## Films with (001) faces that contain oxygen: band gap, surface energy, mean nearest-neighbour distance and electron affinity

For 11 films with (001) faces that contain oxygen, the band gap, surface energy, mean nearest-neighbour distance and electron affinity were calculated with r2SCAN in VASP 6.6.1. The results are listed in the table below.

\begin{tabular}{lrrrrrr}
\hline
crystal & crystal structure & film & band gap (eV) & surface energy (J/m²) & mean nearest-neighbour distance (Å) & electron affinity (eV) \\
\hline
Ag2CO3(001) & P2\_1/m & 9.8 Å & 1.425 & 0.5 & 1.5728 & 5.0 \\
ScNbO4(001) & P2/c & 10.1 Å & 3.474 & 1.4 & 1.9214 & 3.5 \\
MgO(001) & rock salt & 12.6 Å & 4.325 & 1.1 & 2.0917 & 1.1 \\
TiGeO4(001) & P2\_1/c & 7.4 Å & 2.311 & 1.4 & 1.8426 & 4.6 \\
NaReO4(001) & I4\_1/a & 8.7 Å & 3.872 & 0.2 & 1.8629 & 4.6 \\
SnO2(001) & Pbcn & 13.1 Å & 1.086 & 1.7 & 2.0241 & 6.5 \\
Al4GeO8(001) & C2/m & 7.6 Å & 2.541 & 1.6 & 1.7785 & 4.3 \\
MoO2(001) & Fd-3m & 8.1 Å & 0.257 & -0.2 & 1.9448 & 4.1 \\
PbO2(001) & rutile & 6.8 Å & 0.384 & 1.3 & 2.0903 & 6.7 \\
ZrHfO4(001) & P-42\_1m & 12.9 Å & 4.092 & 1.9 & 2.0017 & 1.8 \\
HfO2(001) & Pnma & 13.0 Å & 4.203 & 1.3 & 2.0598 & 3.9 \\
\hline
\end{tabular}

MgO(001) has the largest band gap in the table (4.325 eV). The smallest band gap is found for MoO2(001) (0.257 eV). As a rule, a larger band gap goes with a smaller electron affinity, though not in every case. The tendency does not hold for Ag2CO3(001) and MoO2(001). The band gap of Ag2CO3(001), 1.425 eV, is larger than that of MoO2(001), 0.257 eV, but its electron affinity, 5.0 eV, is larger than the 4.1 eV of MoO2(001).